**Calculation of Poisson's ratio, elastic constant C12, formation energy and volume per atom for crystals of space group P-3m1**

The table lists the Poisson's ratio, elastic constant C12, formation energy and volume per atom of 12 crystals of space group P-3m1, as calculated at the PET-OMAD-S level with UPET.

| crystal | Poisson's ratio | C12 (GPa) | formation energy (eV/atom) | volume per atom (Å³) |
|---|---|---|---|---|
| CaMg2SbAs | 0.22 | 31.49 | -0.8210 | 25.3 |
| Mg3Sb2 | 0.31 | 40.69 | -0.3843 | 25.7 |
| Mg3As2 | 0.30 | 45.05 | -0.6087 | 21.0 |
| SiGe | 0.25 | 49.49 | 0.0169 | 21.2 |
| SrAl2C2 | 0.17 | 51.20 | -0.1232 | 13.9 |
| Mg3P2 | 0.30 | 52.68 | -0.6444 | 19.2 |
| MgTl2C2 | 0.38 | 68.49 | 1.2601 | 16.5 |
| Ti2Nb4C3 | 0.33 | 90.88 | -0.6059 | 13.5 |
| YSc2N3 | 0.19 | 94.48 | -1.9823 | 12.2 |
| InCu2Au | 0.40 | 99.48 | 0.1154 | 15.7 |
| HfMoC2 | 0.26 | 114.93 | -0.1676 | 11.5 |
| Hf3CN2 | 0.23 | 134.05 | -1.6885 | 11.7 |

Where the volume per atom is larger, the elastic constant C12 is mostly lower. Not every pair fits. For MgTl2C2 the volume per atom is 16.5 Å³ and the elastic constant C12 is 68.49 GPa. For SrAl2C2 they are 13.9 Å³ and 51.20 GPa. The elastic constant C12 of MgTl2C2 is higher, although its volume per atom is larger. A further exception is observed for InCu2Au and Ti2Nb4C3: the volume per atom of InCu2Au is larger (15.7 Å³ against 13.5 Å³), but its elastic constant C12 is higher than that of Ti2Nb4C3 (99.48 GPa against 90.88 GPa). Among the crystals listed, the elastic constant C12 is highest for Hf3CN2, at 134.05 GPa, and lowest for CaMg2SbAs, at 31.49 GPa. The mean elastic constant C12 is 47.68 GPa for the 5 crystals that contain magnesium and 90.64 GPa for those that do not.